**Crystals that contain oxygen: volume per atom, net spin moment per atom and density**

This memo covers 8 crystals that contain oxygen. Their volume per atom, net spin moment per atom and density were calculated with SIESTA 5.4.2 using WC, and the results are tabulated below. The mean atomic mass is not a calculated result: it follows directly from the chemical formula.

| crystal | structure | volume per atom (Å³) | mean atomic mass (u) | net moment per atom (μB) | density (g/cm³) |
|---|---|---|---|---|---|
| Hf3VO8 | Cmmm | 11.725 | 59.53 | 0.083 | 8.43 |
| FeWO4 | P2/c | 10.825 | 50.61 | 0.667 | 7.76 |
| MnWO4 | P2/c | 11.268 | 50.46 | 0.833 | 7.44 |
| Ba2NbFeO6 | Fm-3m | 13.250 | 51.94 | 0.486 | 6.51 |
| Ti3NbO8 | Cmmm | 9.450 | 30.37 | 0.076 | 5.34 |
| Mn4ZnO8 | R-3m | 10.632 | 31.78 | 0.879 | 4.96 |
| BaMn4O8 | R-3m | 13.205 | 37.31 | 0.769 | 4.69 |
| La3VO6 | P-62m | 20.032 | 56.37 | 0.199 | 4.67 |

The volume per atom ranges from 9.450 Å³ for Ti3NbO8 to 20.032 Å³ for La3VO6. On the whole, crystals with a higher mean atomic mass also have a larger volume per atom. This does not hold for every pair. Hf3VO8 has the higher mean atomic mass (59.53 u against 51.94 u for Ba2NbFeO6), yet its volume per atom is smaller: 11.725 Å³ against 13.250 Å³. Another departure from the trend is seen with FeWO4 and BaMn4O8. The mean atomic mass of FeWO4 is higher than that of BaMn4O8 (50.61 u against 37.31 u), but the volume per atom of FeWO4 is smaller, at 10.825 Å³ compared with 13.205 Å³.